Listed below are 15 crystals of two elements with their maximum zone-centre phonon frequency without LO shift and effective hole mass, as calculated with r2SCAN+D3(BJ)-ATM in the unnamed plane-wave code.

| crystal | max. phonon at Γ, no LO shift (cm⁻¹) | hole mass (mₑ) |
|---|---|---|
| C5Br4 (P2_1/c) | 1529 | 1.82 |
| MgCl2 (R-3m) | 351 | 1.36 |
| CaCl2 (R-3m) | 237 | 1.26 |
| ThO2 (fluorite) | 454 | 1.23 |
| SrCl2 (fluorite) | 187 | 1.07 |
| MgS (P6_3mc) | 408 | 0.82 |
| MoS2 (P6_3/mmc) | 474 | 0.75 |
| AlS (P6_3mc) | 504 | 0.72 |
| ZnO (wurtzite) | 550 | 0.57 |
| GaS (P6_3mc) | 366 | 0.50 |
| GaN (wurtzite) | 702 | 0.44 |
| Ta2S5 (C2/c) | 464 | 0.41 |
| InS (P6_3mc) | 295 | 0.35 |
| GaP (wurtzite) | 380 | 0.29 |
| InSe (P6_3/mmc) | 228 | 0.24 |

Between the maximum zone-centre phonon frequency without LO shift and the effective hole mass, the table revealed no consistent tendency. Averaged over the 3 crystals that contain chlorine, the effective hole mass was 1.23 mₑ, and over the rest 0.68 mₑ.